Runs with MS2 in GPAW give the density of states near the Fermi level and volume per atom of 6 crystals with the half-Heusler structure shown below.

| crystal | DOS within 0.2 eV of the Fermi level (states/eV per atom) | volume per atom (Å³) |
|---|---|---|
| MgAuSn | 0.3 | 22.0 |
| LiMgSn | 0.4 | 21.5 |
| MgCuSn | 0.3 | 19.4 |
| TiTaSi | 0.9 | 19.1 |
| TaPtSi | 1.1 | 17.5 |
| TaNiSi | 0.7 | 14.8 |

Sorting by density of states near the Fermi level roughly reverses the order by volume per atom: the higher the density of states near the Fermi level, the smaller the volume per atom, on the whole. Compare LiMgSn with MgCuSn: the density of states near the Fermi level of LiMgSn is higher at 0.4 states/eV per atom (against 0.3 states/eV per atom), but its volume per atom of 21.5 Å³ is larger than the 19.4 Å³ of MgCuSn.